Formation energy, density and band gap for a set of crystals of 5 elements

Listed here are 9 crystals of 5 elements together with their formation energy, density and band gap. The calculations used PBEsol as implemented in VASP.

```
crystal         structure  formation energy (eV/atom)  density (g/cm³)  band gap (eV)
CsKTlAgCl6         P4/nmm                       -1.24            4.094          0.000
AlGaIn2Sb2As2          Cm                       -0.15            5.243          0.000
AlGaCu2Rh2Ru2        P4mm                       -0.18           10.161          0.000
Co2NiPdSi3Ge           Pm                       -0.55            7.247          0.000
Y2Re4Si2BC           C2/m                       -0.48           10.627          0.000
Zn2Hg2P2BrCl         P3m1                       -0.29            6.029          0.000
Ga4In2Sb4AsP         P3m1                       -0.15            5.449          0.000
Hf4Ti2SiGeO16       P-4m2                       -3.16            6.999          3.849
Cs4Li2GaInCl12     I4/mmm                       -1.64            3.552          0.910
```

Crystals with a larger band gap mostly have a lower formation energy.

Calculations of this kind do not show whether all of these crystals can be made, and some exist only on paper.